## Crystals of three elements: effective hole mass and minimum direct gap

The following table collects the calculated effective hole mass and minimum direct gap of 9 crystals of three elements. The calculations were carried out in VASP 6.6.1 at the TPSS level. The geometries on which these values rest were obtained by relaxation with r2SCAN.

```
crystal	structure	hole mass (mₑ)	minimum direct gap (eV)
BiFeO3	R3c	2.97	1.14
Al2B3Sb5	C2	0.18	1.33
Al8SbAs7	Pm	0.32	1.42
NaSbO2	C2/c	0.92	1.50
GaAl3As4	Cc	0.21	1.50
Al3GaP4	Cc	0.32	1.66
InBO3	R-3c	1.56	3.47
Al3InO6	Cm	2.95	3.63
ScAlO3	C2/c	0.91	4.14
```

With respect to the effective hole mass, the extremes are BiFeO3 at 2.97 mₑ and Al2B3Sb5 at 0.18 mₑ. Within this table, the effective hole mass and the minimum direct gap show no clear relation. The effective hole mass hardly distinguishes BiFeO3 from Al3InO6 (2.97 mₑ against 2.95 mₑ). The minimum direct gap, however, is 1.14 eV for BiFeO3 and 3.63 eV for Al3InO6.